# Computed maximum atomic spin moment and band gap on the k-point mesh of crystals of space group P-3m1

For 16 crystals of space group P-3m1, the table gives the maximum atomic spin moment and band gap on the k-point mesh, as calculated with r2SCAN in VASP. The crystal structures were relaxed beforehand with PBE+U. Gaps under 0.1 eV are given as zero.

```
crystal       max. spin moment of an atom (μB)  gap on the k-point mesh (eV)
K6TiMn2F18                                 2.8                          3.26
Al2FeF9                                    4.3                          3.15
Rb2Fe2Sb2O7                                4.0                          2.71
Ba3V2CdO9                                  0.0                          1.65
Ba3MgV2O9                                  0.0                          1.53
RbCoF3                                     2.8                          1.49
Na6Ti2VF18                                 1.0                          0.88
K6TiV2F18                                  1.0                          0.75
Ba4SrV5O14                                 2.2                          0.46
Ba2NiOsO6                                  1.7                          0.00
Ba3Sr2Cr5O14                               2.7                          0.00
RbNiMo2O8                                  1.2                          0.00
Sr3Ni2WO9                                  1.2                          0.00
Ba3CoRu2O9                                 2.8                          0.00
Ba5Cr4CoO14                                2.7                          0.00
MnFe2Ag3O6                                 4.2                          0.00
```

Sorting by band gap on the k-point mesh gives no clear order in the maximum atomic spin moment. Of the crystals, 5 contain fluorine. Their mean band gap on the k-point mesh is 1.91 eV, against 0.58 eV for the others.